This table holds formation energy, mean nearest-neighbour distance and density of 8 crystals of space group Fmm2. None of it is measured. I calculated everything with PET-OMat-S in UPET.

| crystal | formation energy (eV/atom) | mean nearest-neighbour distance (Å) | density (g/cm³) |
|---|---|---|---|
| Na4P3C4N | 0.37 | 1.843 | 1.5 |
| Ga2Au2Te3Se | -0.05 | 2.541 | 4.6 |
| Cs2Au2IBr5 | -1.01 | 2.816 | 5.1 |
| Cs2Cu2IBr5 | -1.03 | 2.712 | 4.4 |
| AlGa3As2P2 | -0.41 | 2.417 | 4.2 |
| Mn2Fe2Ni | 0.04 | 2.429 | 8.3 |
| Cs2Ag2IBr5 | -1.03 | 2.875 | 4.6 |
| Na3VSb2Cl2 | -0.71 | 2.585 | 3.3 |

The formation energy and the mean nearest-neighbour distance tend to move in opposite directions here. Compare Ga2Au2Te3Se and AlGa3As2P2. The formation energy of Ga2Au2Te3Se is higher (-0.05 eV/atom against -0.41 eV/atom), but its mean nearest-neighbour distance, 2.541 Å, is larger than that of AlGa3As2P2, 2.417 Å.